### Crystals of space group Pm that contain sulfur: mean nearest-neighbour distance, formation energy and lattice parameter b

The following table gives mean nearest-neighbour distance, formation energy and lattice parameter b for 10 crystals of space group Pm that contain sulfur. Each value is a calculated one. The method is PBE+D3(BJ), and the program is VASP.

```
crystal     mean nearest-neighbour distance (Å)  formation energy (eV/atom)   b (Å)
In8Te2Se5S                                2.668                      -0.422  4.0886
Sn4TeSe6S                                 2.720                      -0.333  3.8378
Sn4TeSe5S2                                2.703                      -0.355  3.8170
PtSnSe3S                                  2.508                      -0.407  3.7619
SbAs7S12                                  2.340                      -0.221  3.5904
GeSnSeS3                                  2.489                      -0.368  3.5883
TaNbW2Se7S                                2.530                      -0.719  3.3331
ZrTaW2SeS7                                2.445                      -1.019  3.2758
Re2Sn2SeS7                                2.392                      -0.276  3.2639
Mo2TeSeS2                                 2.472                      -0.715  3.2616
```

- Sn4TeSe6S has the largest mean nearest-neighbour distance in the table, 2.720 Å. SbAs7S12 has the smallest, 2.340 Å.
- There is a trend between the lattice parameter b and the mean nearest-neighbour distance. Crystals with a larger lattice parameter b mostly show a larger mean nearest-neighbour distance.
- An exception is SbAs7S12. Its lattice parameter b of 3.5904 Å is larger than the 3.2616 Å of Mo2TeSeS2. Its mean nearest-neighbour distance of 2.340 Å is smaller than the 2.472 Å of Mo2TeSeS2.

Some of these crystals exist only on paper. Calculations of this kind do not show which of them can be made.